**Computed values of volumes per atom for crystals of three elements**

The table below lists the volumes per atom of 14 crystals of three elements, calculated with r2SCAN in VASP. The mean atomic mass is not a product of the calculations. It is fixed by the chemical formula.

\begin{tabular}{lrrr}
\hline
crystal & structure & mean atomic mass (u) & volume per atom (Å³) \\
\hline
NbV2B6 & R-3m & 29 & 8.3 \\
B2AsN & R3m & 28 & 9.8 \\
Si3Ge3N8 & Cc & 30 & 11.4 \\
Zr5HfC6 & C2/m & 59 & 13.0 \\
Pd2GePb & Pmn2\_1 & 123 & 18.7 \\
Al4AsP3 & I-42m & 34 & 21.0 \\
Ga4InP5 & I-4m2 & 55 & 21.3 \\
Ge2SnSe3 & P4/mmm & 83 & 24.0 \\
Na2BrCl & P4/nmm & 40 & 24.0 \\
In7Au4Sb & P-43m & 143 & 24.1 \\
Cd2TeSe & P-3m1 & 108 & 25.5 \\
GaIn7As8 & Pm & 92 & 27.8 \\
Ba5TeSe4 & I4/m & 113 & 38.2 \\
NaGeI3 & R3m & 95 & 45.5 \\
\hline
\end{tabular}

A higher mean atomic mass generally goes together with a larger volume per atom in this table. The tendency does not hold for Pd2GePb and GaIn7As8. Although the mean atomic mass of Pd2GePb is higher (123 u, compared with 92 u), its volume per atom of 18.7 Å³ is smaller than the 27.8 Å³ of GaIn7As8. The largest volume per atom in the table belongs to NaGeI3, at 45.5 Å³. The smallest belongs to NbV2B6, at 8.3 Å³.